The table below gives calculated elastic constant C33, mean nearest-neighbour distance and maximum zone-centre phonon frequency without LO shift for 12 crystals that contain calcium, obtained with PBEsol as implemented in Quantum ESPRESSO. Unlike the other columns, the mean atomic mass comes straight from the composition and involves no calculation of the crystal.

| crystal | structure | C33 (GPa) | mean nearest-neighbour distance (Å) | mean atomic mass (u) | max. phonon at Γ, no LO shift (cm⁻¹) |
|---|---|---|---|---|---|
| Ca3BN3 | P4/mmm | 156.1 | 1.8927 | 24.72 | 1698.53 |
| CaMgZnO3 | P3m1 | 202.7 | 2.0047 | 29.63 | 585.29 |
| CaZn3O4 | R-3m | 265.7 | 2.1775 | 37.53 | 540.16 |
| CaTeO4 | I4_1/a | 129.3 | 1.9435 | 38.61 | 740.98 |
| CaSb2O6 | P-31m | 106.6 | 2.0509 | 42.18 | 638.49 |
| SrCaPCl | P4/mmm | 155.7 | 2.8467 | 48.53 | 250.16 |
| CaZnAsF | P4/nmm | 92.4 | 2.4386 | 49.84 | 308.36 |
| CaPbF4 | R-3m | 121.6 | 2.3843 | 53.88 | 319.77 |
| CaFe2As2 | I4/mmm | 130.6 | 2.4503 | 60.32 | 334.18 |
| Ca4PdSe6 | R-3c | 72.5 | 2.6961 | 67.32 | 235.48 |
| Ca2AsI | R-3m | 51.8 | 2.9997 | 70.49 | 231.18 |
| CaCu2SnSe4 | I-42m | 56.4 | 2.4909 | 75.22 | 230.10 |

- The values of maximum zone-centre phonon frequency without LO shift span from 230.10 cm⁻¹ (CaCu2SnSe4) up to 1698.53 cm⁻¹ (Ca3BN3).
- On the whole, maximum zone-centre phonon frequency without LO shift and mean nearest-neighbour distance move in opposite directions: where the maximum zone-centre phonon frequency without LO shift is higher, the mean nearest-neighbour distance tends to be smaller.
- SrCaPCl and CaCu2SnSe4 go against this tendency. The maximum zone-centre phonon frequency without LO shift of SrCaPCl is higher (250.16 cm⁻¹ compared with 230.10 cm⁻¹), but its mean nearest-neighbour distance, at 2.8467 Å, is larger than the 2.4909 Å of CaCu2SnSe4.